**Table of shear modulus and longitudinal speed of sound for crystals of space group Cm**

The table holds calculated shear modulus and longitudinal speed of sound. It covers 14 crystals of space group Cm. The calculations used PET-OMat-S in UPET. Unlike the other columns, the mean atomic mass follows from the formula.

```json
[
  {"crystal": "AlB3AsN3", "shear modulus (GPa)": 75.4, "longitudinal speed of sound (km/s)": 8.437, "mean atomic mass (u)": 22},
  {"crystal": "Sc4GaInN6", "shear modulus (GPa)": 61.3, "longitudinal speed of sound (km/s)": 6.981, "mean atomic mass (u)": 37},
  {"crystal": "Al4GaAsP4", "shear modulus (GPa)": 45.5, "longitudinal speed of sound (km/s)": 6.884, "mean atomic mass (u)": 38},
  {"crystal": "Hf2TaNb2CN4", "shear modulus (GPa)": 120.2, "longitudinal speed of sound (km/s)": 6.070, "mean atomic mass (u)": 79},
  {"crystal": "Al3In3P2N4", "shear modulus (GPa)": 41.6, "longitudinal speed of sound (km/s)": 5.883, "mean atomic mass (u)": 45},
  {"crystal": "Si5Ge5SnC", "shear modulus (GPa)": 52.1, "longitudinal speed of sound (km/s)": 5.874, "mean atomic mass (u)": 53},
  {"crystal": "Ta4Nb2N3", "shear modulus (GPa)": 114.4, "longitudinal speed of sound (km/s)": 5.721, "mean atomic mass (u)": 106},
  {"crystal": "FeCo3Ni", "shear modulus (GPa)": 76.4, "longitudinal speed of sound (km/s)": 5.565, "mean atomic mass (u)": 58},
  {"crystal": "In4SbP3", "shear modulus (GPa)": 27.0, "longitudinal speed of sound (km/s)": 4.201, "mean atomic mass (u)": 84},
  {"crystal": "FeCoNi4Pt3", "shear modulus (GPa)": 88.2, "longitudinal speed of sound (km/s)": 4.168, "mean atomic mass (u)": 104},
  {"crystal": "MgZnCd2Se4", "shear modulus (GPa)": 17.9, "longitudinal speed of sound (km/s)": 3.844, "mean atomic mass (u)": 79},
  {"crystal": "Au4AsP5", "shear modulus (GPa)": 28.9, "longitudinal speed of sound (km/s)": 3.736, "mean atomic mass (u)": 102},
  {"crystal": "AlIn4SbAs5P", "shear modulus (GPa)": 15.1, "longitudinal speed of sound (km/s)": 3.663, "mean atomic mass (u)": 84},
  {"crystal": "GaIn3Sb4", "shear modulus (GPa)": 18.0, "longitudinal speed of sound (km/s)": 3.370, "mean atomic mass (u)": 113}
]
```

AlB3AsN3 has the highest longitudinal speed of sound in the table, 8.437 km/s. GaIn3Sb4 has the lowest longitudinal speed of sound, 3.370 km/s. In most cases a higher mean atomic mass goes with a lower longitudinal speed of sound. This is a tendency, not a law. Not every pair fits. For Ta4Nb2N3 the mean atomic mass is 106 u and the longitudinal speed of sound is 5.721 km/s. For MgZnCd2Se4 they are 79 u and 3.844 km/s. The longitudinal speed of sound of Ta4Nb2N3 is higher, although its mean atomic mass is higher.